## Calculated maximum atomic spin moment and density of states near the Fermi level for crystals that contain iron

Below are maximum atomic spin moment and density of states near the Fermi level of 13 crystals that contain iron. None of the values is measured. They were computed in GPAW with WC. Before these calculations, each structure was relaxed with PBEsol. The formula determines the mean atomic mass. No calculation was involved. The results do not establish that every crystal can be made. Some exist only on paper.

\begin{tabular}{lrrr}
\hline
crystal & max. spin moment of an atom (μB) & DOS within 0.2 eV of the Fermi level (states/eV per atom) & mean atomic mass (u) \\
\hline
MnFeNi3Pd3 (P2/m) & 3.46 & 0.69 & 75.77 \\
FeCoPd2 (Pmmm) & 2.90 & 1.00 & 81.90 \\
MnFeCo3Ni3 (P4mm) & 2.62 & 1.24 & 57.96 \\
MnFePd3Pt3 (P2/m) & 3.64 & 0.77 & 126.91 \\
LiFeS2 (I4\_1/amd) & 2.20 & 0.83 & 31.73 \\
Fe2Co3Pt (P-3m1) & 2.62 & 0.93 & 80.59 \\
FeCo2 (P-6m2) & 1.59 & 1.64 & 57.90 \\
Fe2O3 (R-3c) & 0.92 & 0.77 & 31.94 \\
GaFe3 (Fm-3m) & 2.33 & 0.83 & 59.31 \\
Fe2CoNi (P4/mmm) & 2.66 & 1.18 & 57.33 \\
AlFeNiIr (Pmmm) & 2.64 & 0.86 & 83.44 \\
MnFeCo3Ni3 (P-4m2) & 2.60 & 1.17 & 57.96 \\
MnFe2Ni3 (P2/m) & 2.41 & 1.01 & 57.12 \\
\hline
\end{tabular}

The mean atomic mass and the density of states near the Fermi level show no clear relation in this table. Compare MnFeCo3Ni3 (P4mm) and FeCo2. Their mean atomic masses are 57.96 u and 57.90 u, nearly equal. Their densities of states near the Fermi level are 1.24 states/eV per atom and 1.64 states/eV per atom, clearly apart.